# Formation energy, mean nearest-neighbour distance, minimum optical phonon frequency and shear modulus for a set of crystals of four elements

Listed are 13 crystals of four elements together with their formation energy, mean nearest-neighbour distance, minimum optical phonon frequency and shear modulus. The numbers come from calculations with PET-MAD-S 1.6, run in UPET 0.3.1.

| crystal | formation energy (eV/atom) | mean nearest-neighbour distance (Å) | min. optical phonon at Γ (cm⁻¹) | shear modulus (GPa) |
|---|---|---|---|---|
| LiMgAlF6 (P312) | −3.7340 | 1.8513 | 191.4 | 59.36 |
| ScAl4InN6 (Cm) | −1.4266 | 1.9307 | 165.7 | 96.04 |
| Ta2Nb5VN8 (P3m1) | −0.9487 | 1.9617 | 24.7 | 39.75 |
| Ta2NbV2C5 (Cm) | −0.6546 | 2.1306 | 71.9 | 146.99 |
| AlGaBiN (Pmm2) | −0.1275 | 2.1599 | 71.7 | 28.06 |
| AlIn3B2P6 (Cm) | −0.1407 | 2.1835 | 90.1 | 49.25 |
| Na2CdSiS4 (I-42m) | −1.0673 | 2.3344 | 58.2 | 8.82 |
| Au4Pb2SbP3 (Cm) | −0.0570 | 2.4543 | 17.8 | 19.27 |
| ZrTi2TaSi8 (Amm2) | −0.5206 | 2.5056 | 132.8 | 94.87 |
| MgCd5Se3S3 (P3m1) | −0.9197 | 2.5600 | 23.2 | 15.89 |
| Mg2Cd4HgSe7 (R3m) | −0.8911 | 2.6222 | 17.8 | 15.69 |
| TiNbAl5W (P4/mmm) | −0.2501 | 2.7548 | 109.8 | 51.13 |
| Cs2CdPbBr6 (Fm-3m) | −1.6023 | 3.0416 | −35.2 | 10.37 |

At 191.4 cm⁻¹, LiMgAlF6 tops the table in minimum optical phonon frequency, while Cs2CdPbBr6 sits at the bottom with −35.2 cm⁻¹. Looking down the table, you will see that a higher shear modulus mostly comes with a higher minimum optical phonon frequency, although not in every case. There are exceptions, Na2CdSiS4 among them. Its minimum optical phonon frequency (58.2 cm⁻¹) is higher than that of Au4Pb2SbP3 (17.8 cm⁻¹), while its shear modulus (8.82 GPa) is lower than that of Au4Pb2SbP3 (19.27 GPa). Likewise, LiMgAlF6 has a higher minimum optical phonon frequency than Ta2NbV2C5 (191.4 cm⁻¹ and 71.9 cm⁻¹), while its shear modulus of 59.36 GPa is lower than the 146.99 GPa found for Ta2NbV2C5. Ta2NbV2C5 and AlGaBiN are almost equal in minimum optical phonon frequency, at 71.9 cm⁻¹ and 71.7 cm⁻¹. In shear modulus they are clearly apart, at 146.99 GPa and 28.06 GPa. If you separate out the 5 crystals that contain aluminium, their mean minimum optical phonon frequency comes to 125.7 cm⁻¹. The remaining crystals have a mean of 38.9 cm⁻¹. A word on the phonon frequencies listed here: any negative number marks an imaginary frequency, which tells us the structure is unstable in this form.